## Fermi velocity and density of states near the Fermi level across a set of crystals that contain titanium

The table gives calculated values of the Fermi velocity and density of states near the Fermi level for 7 crystals that contain titanium. The calculations were done in Elk 10.4.9 with PW91. The crystal structures used here had been relaxed beforehand with a different method, PBEsol. The column with the mean atomic mass follows from the formula alone and is not a calculated result.

| crystal | structure | mean Fermi velocity (×10⁵ m/s) | DOS within 0.2 eV of the Fermi level (states/eV per atom) | mean atomic mass (u) |
|---|---|---|---|---|
| TiAl3 | I4/mmm | 4.566 | 0.4 | 32.20 |
| TiAu | P4/nmm | 4.040 | 0.5 | 122.42 |
| TiAg | P4/nmm | 3.855 | 0.6 | 77.87 |
| TiCu | P4/nmm | 3.783 | 0.6 | 55.71 |
| TiCo | CsCl type | 3.297 | 1.0 | 53.40 |
| TiAl | WC type | 2.965 | 1.2 | 37.42 |
| Ti2Ni | antifluorite | 2.153 | 1.8 | 51.48 |

The density of states near the Fermi level and the Fermi velocity tend to move in opposite directions, so a higher density of states near the Fermi level usually comes with a lower Fermi velocity. Ti2Ni has the highest density of states near the Fermi level in the table (1.8 states/eV per atom), while the lowest density of states near the Fermi level belongs to TiAl3 (0.4 states/eV per atom).